# Minimum direct gaps of crystals that contain tin: Calculated Values

This table covers 6 crystals that contain tin. Their minimum direct gaps come from MN15-L calculations run in VASP. Structures come from a prior relaxation with r2SCAN. The mean atomic mass column is derived from each formula rather than computed.

| crystal | minimum direct gap (eV) | mean atomic mass (u) |
|---|---|---|
| ZnSnO3 (R3c) | 2.159 | 46.4 |
| GeSnO4 (Pmmm) | 2.083 | 42.6 |
| MgCdSn2P4 (I-4) | 1.811 | 62.3 |
| CaCdSn2P4 (I-4) | 1.470 | 64.2 |
| SrCdSn2P4 (I-4) | 0.971 | 70.2 |
| Si7Sn (Amm2) | 0.630 | 39.4 |

The largest minimum direct gap in the table belongs to ZnSnO3, at 2.159 eV, and the smallest to Si7Sn, at 0.630 eV. The mean atomic mass and the minimum direct gap vary here without an evident connection. Replacing one element by the next heavier one in its group lowers the minimum direct gap each time: MgCdSn2P4 1.811 eV, CaCdSn2P4 1.470 eV, SrCdSn2P4 0.971 eV.